Density of states near the Fermi level, elastic constant C33 and density across crystals of space group P-6m2

In this section we look at 6 crystals of space group P-6m2, whose density of states near the Fermi level, elastic constant C33 and density were calculated with PBEsol in SIESTA and are given in the table below. Unlike the other columns, the mean atomic mass is not calculated but simply read off from the formula.

```
crystal   DOS within 0.2 eV of the Fermi level (states/eV per atom)  C33 (GPa)  mean atomic mass (u)  density (g/cm³)
TiMoN2                                                          0.3     778.80                    43             7.35
Ga2CO                                                           0.1     236.26                    42             5.90
In2CO                                                           0.1     212.36                    64             6.83
Sr2Y2P2C                                                        0.2      98.86                    61             3.84
CaPbP                                                           0.4      61.54                    93             5.86
BaPbP                                                           0.4      44.97                   125             6.65
```

In most cases, a crystal with a higher mean atomic mass has a lower elastic constant C33, though this should be read as a tendency rather than a strict rule. Looking closely, TiMoN2 and Ga2CO do not fit the pattern. The mean atomic mass is 43 u for TiMoN2 and 42 u for Ga2CO, while the elastic constant C33 is 778.80 GPa for TiMoN2 and 236.26 GPa for Ga2CO, so the elastic constant C33 of TiMoN2 is higher. For the 3 crystals that contain phosphorus, the mean elastic constant C33 is 68.46 GPa, and for all the others it is 409.14 GPa.